# Films with (100) faces: density of states near the Fermi level, work function and surface energy

We run PBE calculations in GPAW on 10 films with (100) faces and collect their density of states near the Fermi level, work function and surface energy in the table below.

```
crystal	crystal structure	film	DOS within 0.2 eV of the Fermi level (states/eV per atom)	work function (eV)	surface energy (J/m²)
YNi2Ge2(100)	I4/mmm	4.1 Å	0.67	4.3	1.34
FeNi(100)	P4/nmm	5.0 Å	1.40	4.3	2.41
PdIrGe(100)	P4/nmm	9.7 Å	0.62	4.9	1.35
Ta4NiRu(100)	I422	6.3 Å	1.06	3.9	2.64
PdSe2(100)	Pa-3	9.3 Å	0.42	4.9	0.20
TaMn(100)	Cmmm	9.6 Å	0.84	3.6	2.31
Ni2PI(100)	Pmn2_1	7.0 Å	0.70	4.4	0.09
Hf4CuAu(100)	C2/m	22.9 Å	1.03	3.9	2.64
ZrTe(100)	Pnma	14.8 Å	0.78	4.5	1.29
PdPt5Si3(100)	C2	12.3 Å	0.35	5.1	1.31
```

FeNi(100) has the highest density of states near the Fermi level in the table, 1.40 states/eV per atom, and PdPt5Si3(100) has the lowest, 0.35 states/eV per atom. If we compare any two crystals, the one with the higher density of states near the Fermi level most often has the smaller work function. Take FeNi(100) and TaMn(100). The density of states near the Fermi level of FeNi(100) is higher, 1.40 states/eV per atom against 0.84 states/eV per atom, but its work function, 4.3 eV, is larger than that of TaMn(100), 3.6 eV. We get a mean density of states near the Fermi level of 0.46 states/eV per atom for the 3 crystals that contain palladium and 0.93 states/eV per atom for all the others.